# Crystals that contain oxygen: calculated volume per atom and band gap

Listed below are the calculated volume per atom and band gap of 10 crystals that contain oxygen. The calculations were done with HSE06 in the unnamed code. These calculations say nothing about whether each crystal can be made. Some of them exist only on paper so far.

| crystal | volume per atom (Å³) | band gap (eV) |
|---|---|---|
| BaNaTi2O6 (P4/mmm) | 12.04 | 0.0 |
| ScGaO3 (Pmn2_1) | 11.54 | 4.8 |
| Mg2TaO3 (Immm) | 9.87 | 0.0 |
| Hf2N2O (I4/mmm) | 17.31 | 3.0 |
| ZrTiV2O8 (P1) | 10.48 | 2.2 |
| Ba2SrCaNb2O9 (P-3m1) | 15.24 | 4.5 |
| MgTa2O6 (C2/m) | 12.39 | 6.2 |
| LaNbO4 (I4_1/a) | 14.10 | 5.9 |
| MgGeO3 (Cmcm) | 9.07 | 4.8 |
| Ba3SrCaO5 (Cm) | 18.89 | 3.7 |

In this table, the volume per atom and the band gap show no clear relation to each other.